Density of states near the Fermi level and maximum atomic spin moment of iron-doped crystals: calculated values

In the table that follows, 9 iron-doped crystals are listed together with their density of states near the Fermi level and maximum atomic spin moment. These values were not measured but calculated, with r2SCAN in VASP. Relaxation of the crystal structures had been carried out earlier, with PBEsol.

| crystal | crystal structure | defect | DOS within 0.4 eV of the Fermi level (states/eV per atom) | max. spin moment of an atom (μB) |
|---|---|---|---|---|
| MnAlCo2 | Heusler | Fe-doped, cell of 32 atoms | 0.625 | 2.9 |
| Mn2AlB2 | Cmmm | Fe-doped, cell of 25 atoms | 0.359 | 1.7 |
| Ru | fcc | Fe-doped, cell of 27 atoms | 0.989 | 2.8 |
| ZrTi2CN2 | I4/mmm | Fe-doped, cell of 30 atoms | 0.340 | 3.3 |
| Cu2Sb | P4/nmm | Fe-doped, cell of 24 atoms | 0.315 | 2.5 |
| VSiC2 | R3m | Fe-doped, cell of 28 atoms | 0.365 | 2.8 |
| AlGaAsN | P3m1 | Fe-doped, cell of 32 atoms | 0.133 | 2.6 |
| BaCu3O4 | Cmmm | Fe-doped, cell of 32 atoms | 0.153 | 2.9 |
| Al3CoNiCu | Amm2 | Fe-doped, cell of 24 atoms | 0.366 | 1.4 |

Across these crystals, the density of states near the Fermi level did not follow the maximum atomic spin moment in any recognisable way. Among the crystals of the table, Fe-doped ZrTi2CN2 had the largest maximum atomic spin moment, at 3.3 μB, and Fe-doped Al3CoNiCu the smallest, at 1.4 μB. Splitting the table into the 4 crystals that contain aluminium and the rest gave mean values of the maximum atomic spin moment of 2.1 μB and 2.9 μB, respectively.